## Crystals of space group R-3 and their minimum direct gap and lattice parameter c

Listed here are 14 crystals of space group R-3 with their minimum direct gap and lattice parameter c, calculated with WC in SIESTA.

<table>
<tr><th>crystal</th><th>minimum direct gap (eV)</th><th>c (Å)</th></tr>
<tr><td>BaZrB2O6</td><td>4.277</td><td>16.8205</td></tr>
<tr><td>Li8PbO6</td><td>2.294</td><td>15.8175</td></tr>
<tr><td>MgCdC2O6</td><td>4.523</td><td>15.3904</td></tr>
<tr><td>CdTiO3</td><td>3.091</td><td>14.8047</td></tr>
<tr><td>AlCuC2O6</td><td>1.318</td><td>14.7828</td></tr>
<tr><td>Ba2BiSbO6</td><td>2.293</td><td>14.6520</td></tr>
<tr><td>Li2NbBiO6</td><td>1.333</td><td>14.4654</td></tr>
<tr><td>TaNbH2O6</td><td>2.559</td><td>14.2289</td></tr>
<tr><td>LiNbO3</td><td>3.848</td><td>14.1885</td></tr>
<tr><td>MgTiO3</td><td>3.625</td><td>13.8943</td></tr>
<tr><td>Li2NbSbO6</td><td>2.812</td><td>13.7949</td></tr>
<tr><td>TiZnO3</td><td>3.159</td><td>13.7945</td></tr>
<tr><td>Li2TaNbO6</td><td>2.887</td><td>13.6789</td></tr>
<tr><td>Na2TaNbO6</td><td>2.172</td><td>13.5988</td></tr>
</table>

In this set, the lattice parameter c does not follow the minimum direct gap in any clear way. At 4.523 eV, the minimum direct gap of MgCdC2O6 is the largest in the set. The minimum direct gap of AlCuC2O6 is the smallest, at 1.318 eV.